The following table contains calculated band gap, ionisation energy and electron affinity for 12 films that contain cadmium. The calculations were done with HSE06 in VASP 6.6.1. I took the geometries from a prior relaxation with PBE.

```
crystal	crystal structure	film	band gap (eV)	ionisation energy (eV)	electron affinity (eV)
CdPbTe2(10-10)	R-3m	7.8 Å	1.405	5.34	3.9
MgZn2CdO4(010)	Amm2	8.0 Å	0.616	5.55	4.9
CdHgTeSe(11-20)	R3m	6.8 Å	1.771	5.76	4.0
MgCd2Te3(11-20)	P3m1	4.6 Å	2.976	6.09	3.1
Cd3TeSeS(010)	Cm	8.8 Å	2.305	6.23	3.9
CdHgSeS(11-20)	R3m	8.6 Å	1.823	6.23	4.4
CdZnS2(10-10)	P6_3mc	10.4 Å	2.212	6.26	4.0
Cd2HgSeS2(11-20)	P3m1	8.5 Å	2.031	6.33	4.3
AlInCdO4(11-20)	R3m	5.0 Å	2.192	6.51	4.3
Mg2ZnCdO4(11-20)	P3m1	8.4 Å	2.977	6.67	3.7
Cs2CdCl4(100)	I4/mmm	5.4 Å	4.834	6.98	2.1
KCdCl3(010)	Pnma	8.1 Å	5.070	8.11	3.0
```

The band gap ranges from 0.616 eV for MgZn2CdO4(010) to 5.070 eV for KCdCl3(010). As a rule, though with some exceptions, I find a higher ionisation energy for crystals whose band gap is larger. For MgCd2Te3(11-20) and Cd2HgSeS2(11-20), the trend is reversed: MgCd2Te3(11-20) has the larger band gap of the two (2.976 eV and 2.031 eV), but the ionisation energy of MgCd2Te3(11-20) (6.09 eV) is lower than that of Cd2HgSeS2(11-20) (6.33 eV). The comparison of Cd3TeSeS(010) with AlInCdO4(11-20) gives another exception. The band gap of Cd3TeSeS(010), 2.305 eV, is larger than the 2.192 eV of AlInCdO4(11-20), whereas the ionisation energy of Cd3TeSeS(010), 6.23 eV, is lower than the 6.51 eV of AlInCdO4(11-20).